Minimum direct gaps computed for crystals that contain titanium

For 9 crystals that contain titanium, the table reports minimum direct gaps as obtained from calculations with SCAN. These calculations were carried out in VASP. The geometries used here come from an earlier relaxation with r2SCAN. Mean atomic masses are fixed by the composition. They do not depend on the calculations.

| crystal | structure | mean atomic mass (u) | minimum direct gap (eV) |
|---|---|---|---|
| ZrTiS4 | P-4m2 | 44.6 | 0.6 |
| Zr3TiSe2O6 | Pm | 48.0 | 1.4 |
| ZrTiO4 | P2_1 | 33.8 | 3.1 |
| ZrHfTi2O8 | Pm | 41.1 | 3.3 |
| Y2Ti2O7 | Fd-3m | 35.0 | 3.4 |
| Sr2TiSnO6 | I4/m | 43.8 | 3.5 |
| ZrHfTi2O8 | Cm | 41.1 | 3.8 |
| TiSiO4 | Pmc2_1 | 23.3 | 4.2 |
| TiSi2O6 | C222 | 22.2 | 4.7 |

Where the mean atomic mass is higher, the minimum direct gap is usually smaller. The trend does not hold for Sr2TiSnO6 relative to ZrTiO4. The mean atomic mass is higher for Sr2TiSnO6 (43.8 u) than for ZrTiO4 (33.8 u). The minimum direct gap of Sr2TiSnO6 (3.5 eV) is nonetheless larger than that of ZrTiO4 (3.1 eV). At 4.7 eV, the minimum direct gap of TiSi2O6 is the largest in the set. At 0.6 eV, that of ZrTiS4 is the smallest. Averaged over the 5 crystals that contain zirconium, the minimum direct gap is 2.4 eV. For the rest of the table the mean is 4.0 eV.